**Outward shift of the neighbours and maximum gap near the Fermi level of point defects in crystals that contain selenium**

Below are 7 point defects in crystals that contain selenium. Their outward shift of the neighbours and maximum gap near the Fermi level were calculated with PBE+D3(BJ). The program was GPAW.

\begin{tabular}{lrrrr}
\hline
crystal & crystal structure & defect & mean outward shift of neighbours (Å) & max. gap near the Fermi level (eV) \\
\hline
GaSe & R3m & Se-on-Ga antisite (site 2 of 2), cell of 28 atoms & 0.21 & 0.62 \\
W2SeS3 & P3m1 & Se-on-W antisite (next to 3 S and 3 Se), cell of 24 atoms & 0.07 & 0.46 \\
Ga3InSe2S2 & P3m1 & Se-on-S antisite (next to 3 In), cell of 32 atoms & 0.02 & 0.91 \\
Sn3SeS5 & P3m1 & S vacancy (site 1 of 5), cell of 35 atoms & 0.01 & 0.57 \\
Mo4Se7S & Pm & Se vacancy (site 2 of 7), cell of 23 atoms & -0.05 & 0.28 \\
W3MoSeS7 & P3m1 & Se vacancy, cell of 47 atoms & -0.05 & 0.48 \\
Ga2In2Se3S & P3m1 & Se vacancy (site 3 of 3), cell of 31 atoms & -0.15 & 0.24 \\
\hline
\end{tabular}

The outward shift of the neighbours ranges from -0.15 Å for the Se vacancy in Ga2In2Se3S to 0.21 Å for the Se-on-Ga antisite in GaSe. The maximum gap near the Fermi level and the outward shift of the neighbours tend to rise together. There may be exceptions. Not every pair follows the trend. For the S vacancy in Sn3SeS5, the maximum gap near the Fermi level is 0.57 eV and the outward shift of the neighbours is 0.01 Å. For the Se-on-W antisite in W2SeS3, they are 0.46 eV and 0.07 Å. So the S vacancy in Sn3SeS5 has the larger maximum gap near the Fermi level but the smaller outward shift of the neighbours.